For 10 films with (100) faces I calculated density of states near the Fermi level and work function with PBE. The runs were done in VASP, and the results are in the table. The input structures are LDA-relaxed.

| crystal | crystal structure | film | DOS within 0.2 eV of the Fermi level (states/eV per atom) | work function (eV) |
|---|---|---|---|---|
| Si3Ge2C(100) | I-4m2 | 7.2 Å | 0.23 | 4.639 |
| MoSiGe(100) | Pmn2_1 | 10.1 Å | 0.25 | 4.571 |
| Au(100) | I4/mmm | 15.2 Å | 0.31 | 4.885 |
| Ag2PdSn(100) | Pmmn | 7.0 Å | 0.38 | 4.507 |
| LiZrSiP(100) | P4/nmm | 7.1 Å | 0.41 | 4.006 |
| CaZnBeGe2(100) | P4/nmm | 6.1 Å | 0.42 | 4.175 |
| HfSi(100) | Pnma | 17.0 Å | 0.44 | 2.761 |
| TaW(100) | – | 11 Å, Ta at the surface | 1.07 | 4.054 |
| SrScSi2(100) | – | 9 Å, Sc at the surface | 1.10 | 3.929 |
| SrZrSi2(100) | – | 9 Å, Zr at the surface | 1.24 | 4.186 |

As work function goes up, density of states near the Fermi level mostly goes down: entries with a larger work function usually show a lower density of states near the Fermi level. SrZrSi2(100) goes against this: its work function is larger than that of LiZrSiP(100) (4.186 eV against 4.006 eV), yet its density of states near the Fermi level is higher (1.24 states/eV per atom against 0.41 states/eV per atom). Mean density of states near the Fermi level: 0.30 states/eV per atom for the 3 crystals that contain germanium, 0.71 states/eV per atom for the remaining ones.